# Table of refractive index, formation energy and mean nearest-neighbour distance for crystals that contain magnesium

For each of 8 crystals that contain magnesium, the table gives refractive index, formation energy and mean nearest-neighbour distance. The values come from calculations with r2SCAN+D3(BJ)-ATM, carried out in the unnamed code.

| crystal | long-wavelength refractive index | formation energy (eV/atom) | mean nearest-neighbour distance (Å) |
|---|---|---|---|
| MgTiO3 (P4mm) | 2.0 | −3.0061 | 1.8725 |
| Mg4SiSnO8 (F-43m) | 1.8 | −2.7586 | 1.8635 |
| Mg3ZnSiSnO8 (R3m) | 1.8 | −2.5440 | 1.8647 |
| Mg2Zn2SiSnO8 (Imm2) | 1.9 | −2.3276 | 1.8672 |
| MgZn3SiSnO8 (R3m) | 2.0 | −2.1097 | 1.8703 |
| MgSiP2 (I-42d) | 2.8 | −0.5251 | 2.3180 |
| Mg2SiGeP4 (I-4) | 2.8 | −0.4617 | 2.3268 |
| MgCdSi2P4 (I-4) | 2.9 | −0.4074 | 2.3212 |

The table shows a tendency for the mean nearest-neighbour distance to be larger in crystals whose refractive index is higher. The tendency does not hold in every case. Compare MgCdSi2P4 and Mg2SiGeP4: the former has the higher refractive index (2.9 against 2.8), but its mean nearest-neighbour distance is smaller (2.3212 Å against 2.3268 Å). Splitting the table into the 5 crystals that contain oxygen and the rest gives a mean refractive index of 1.9 for the first group and 2.8 for the second.

The calculations say nothing about whether all of these crystals can be prepared. Some are purely hypothetical.